# Surface energy and electron affinity in a set of films with (001) faces

For 7 films with (001) faces, the table lists the surface energy and electron affinity as computed with optB88-vdW. I ran all calculations in CP2K.

```
crystal,crystal structure,film,surface energy (J/m²),electron affinity (eV)
ZnWO4(001),P2/c,9.9 Å,1.222,4.85
CsI3(001),Pnma,10.1 Å,0.213,4.56
KVSe2(001),C2/c,5.2 Å,0.793,3.82
PbSe(001),rock salt,6.2 Å,0.289,3.29
HfO2(001),P2_1/c,5.2 Å,1.728,3.24
TlBr(001),rock salt,6.8 Å,0.179,2.54
ZrTiO4(001),P2_12_12,11.4 Å,2.583,2.36
```

Within this table, the surface energy and the electron affinity appear to be unrelated. In terms of electron affinity, ZnWO4(001) (4.85 eV) and ZrTiO4(001) (2.36 eV) mark the two ends of the set.